Computed minimum direct gaps for crystals that contain aluminium

For 8 crystals that contain aluminium, the minimum direct gaps were calculated with WC in Quantum ESPRESSO and are given in the table. The structures were not relaxed with the method used here but with r2SCAN. The mean atomic mass is given by the composition and needs no calculation.

```
crystal,minimum direct gap (eV),mean atomic mass (u)
AlAs (zinc blende),1.839,51.0
LaAl2BiO6 (P4/mmm),3.353,49.8
Al4PN3 (Cm),0.355,22.6
AlGa3TlP5 (R3m),0.476,59.5
AlGaAg2O4 (P-3m1),2.171,47.1
AlN (wurtzite),4.117,20.5
BaAl2SnO6 (I-42m),0.855,40.6
YSc2Al2N5 (R3m),1.204,30.3
```

The table shows no clear relation between the minimum direct gap and the mean atomic mass.